## Calculated minimum direct gaps for crystals of two elements

For this report, 12 crystals of two elements were studied. Their minimum direct gaps, as calculated with PBE0 in Quantum ESPRESSO 7.5, are shown in the table. The crystal structures used here had been relaxed beforehand with a different method, r2SCAN. The mean atomic mass in the table is not a result of the calculations. It follows directly from the formula of each crystal.

```
crystal  structure  mean atomic mass (u)  minimum direct gap (eV)
CsF      rock salt                    76                      8.3
KF       rock salt                    29                      9.0
SrO2        I4/mmm                    40                      5.4
SrB6         Pm-3m                    22                      1.1
Cs2O          R-3m                    94                      3.3
MgH2        rutile                     9                      6.6
CaO2        I4/mmm                    24                      5.8
RbF      rock salt                    52                      8.5
RuS2          Pnnm                    55                      3.0
NbN         I4_1md                    53                      1.8
LiO       P6_3/mmc                    11                      5.1
OsS2          Pnnm                    85                      1.8
```

The mean atomic mass and the minimum direct gap do not seem to be related in any clear way for these crystals. Although the mean atomic mass of RbF (52 u) is almost equal to that of NbN (53 u), the minimum direct gap differs clearly: 8.5 eV against 1.8 eV.